## Films with (311) faces: calculated work function, mean nearest-neighbour distance, surface energy and density of states near the Fermi level

For 14 films with (311) faces, the work function, mean nearest-neighbour distance, surface energy and density of states near the Fermi level given in the table were obtained from PBEsol calculations performed with the unnamed plane-wave code.

```
crystal     crystal structure    film  work function (eV)  mean nearest-neighbour distance (Å)  surface energy (J/m²)  DOS within 0.2 eV of the Fermi level (states/eV per atom)
CuAu3(311)         Cu3Au type   4.8 Å               5.149                                 2.58                    1.2                                                       0.29
InPt3(311)         Cu3Au type   3.6 Å               4.830                                 2.64                    1.7                                                       0.81
Al2Pt(311)       antifluorite  14.2 Å               4.433                                 2.50                    1.9                                                       0.43
Cu(311)                   fcc   4.3 Å               4.480                                 2.42                    1.9                                                       0.35
Ni3Ge(311)         Cu3Au type   4.3 Å               4.829                                 2.34                    2.2                                                       1.10
GaFe3(311)         Cu3Au type   4.3 Å               4.601                                 2.38                    2.4                                                       0.84
ThB6(311)               Pm-3m   6.2 Å               4.373                                 1.81                    2.4                                                       0.31
Ni3Si(311)         Cu3Au type   4.2 Å               4.979                                 2.24                    2.5                                                       1.02
AlNi3(311)         Cu3Au type   5.3 Å               4.586                                 2.40                    2.7                                                       1.15
MnNi3(311)         Cu3Au type   4.2 Å               4.770                                 2.34                    2.8                                                       1.25
Co3Rh(311)         Cu3Au type   5.4 Å               4.611                                 2.41                    2.8                                                       1.36
FeNi3(311)         Cu3Au type   6.3 Å               4.696                                 2.38                    2.8                                                       1.06
Rh(311)                   fcc  11.4 Å               4.956                                 2.61                    2.9                                                       1.55
VIr3(311)          Cu3Au type   6.9 Å               4.856                                 2.53                    3.6                                                       1.08
```

The surface energy ranges from 1.2 J/m² for CuAu3(311) to 3.6 J/m² for VIr3(311). A higher density of states near the Fermi level is mostly found in crystals whose surface energy is also higher. For ThB6(311) and InPt3(311) the tendency does not hold. With 2.4 J/m², the surface energy of ThB6(311) is higher than the 1.7 J/m² of InPt3(311), yet its density of states near the Fermi level, 0.31 states/eV per atom, is lower than 0.81 states/eV per atom.